## Calculated volume per atom and density of crystals of space group P1 that contain oxygen

For 15 crystals of space group P1 that contain oxygen, the volume per atom and density were obtained from PBEsol calculations carried out with Quantum ESPRESSO, and the results are collected in the following table. The mean atomic mass is obtained from the formula, not from the computational results.

```json
[
  {"crystal": "SiCO4", "volume per atom (Å³)": 11.891, "density (g/cm³)": 2.42, "mean atomic mass (u)": 17.35},
  {"crystal": "SiO2", "volume per atom (Å³)": 17.193, "density (g/cm³)": 1.93, "mean atomic mass (u)": 20.03},
  {"crystal": "BPSO3", "volume per atom (Å³)": 12.838, "density (g/cm³)": 2.63, "mean atomic mass (u)": 20.31},
  {"crystal": "SiGeC2O8", "volume per atom (Å³)": 12.271, "density (g/cm³)": 2.85, "mean atomic mass (u)": 21.06},
  {"crystal": "Na8TiSiO8", "volume per atom (Å³)": 13.486, "density (g/cm³)": 2.65, "mean atomic mass (u)": 21.55},
  {"crystal": "BPS3O", "volume per atom (Å³)": 16.791, "density (g/cm³)": 2.54, "mean atomic mass (u)": 25.66},
  {"crystal": "Si2GeSnO8", "volume per atom (Å³)": 15.360, "density (g/cm³)": 3.38, "mean atomic mass (u)": 31.29},
  {"crystal": "La2YScBe4O10", "volume per atom (Å³)": 10.692, "density (g/cm³)": 5.24, "mean atomic mass (u)": 33.76},
  {"crystal": "La2B4BrClO8", "volume per atom (Å³)": 13.578, "density (g/cm³)": 4.31, "mean atomic mass (u)": 35.28},
  {"crystal": "K8TiPbO8", "volume per atom (Å³)": 19.476, "density (g/cm³)": 3.30, "mean atomic mass (u)": 38.66},
  {"crystal": "MgZnCdO3", "volume per atom (Å³)": 13.174, "density (g/cm³)": 5.25, "mean atomic mass (u)": 41.68},
  {"crystal": "HfSiGeO6", "volume per atom (Å³)": 15.874, "density (g/cm³)": 4.36, "mean atomic mass (u)": 41.69},
  {"crystal": "Ba4Si3GeO12", "volume per atom (Å³)": 16.073, "density (g/cm³)": 4.64, "mean atomic mass (u)": 44.91},
  {"crystal": "SnO2", "volume per atom (Å³)": 26.827, "density (g/cm³)": 3.11, "mean atomic mass (u)": 50.24},
  {"crystal": "Ge3Se4O2", "volume per atom (Å³)": 22.467, "density (g/cm³)": 4.65, "mean atomic mass (u)": 62.86}
]
```

The extremes of the density in this set are MgZnCdO3, at 5.25 g/cm³, and SiO2, at 1.93 g/cm³, the former being the highest and the latter the lowest. As a rule, those crystals whose density is higher also have a mean atomic mass that is higher. An exception is La2YScBe4O10 compared with SnO2. Its density is higher: 5.24 g/cm³ versus 3.11 g/cm³. Its mean atomic mass is lower: 33.76 u versus 50.24 u. In spite of heavier atoms, SnO2 falls below La2YScBe4O10 in density, since the volume per atom of SnO2, 26.827 Å³, is greater than that of La2YScBe4O10, 10.692 Å³.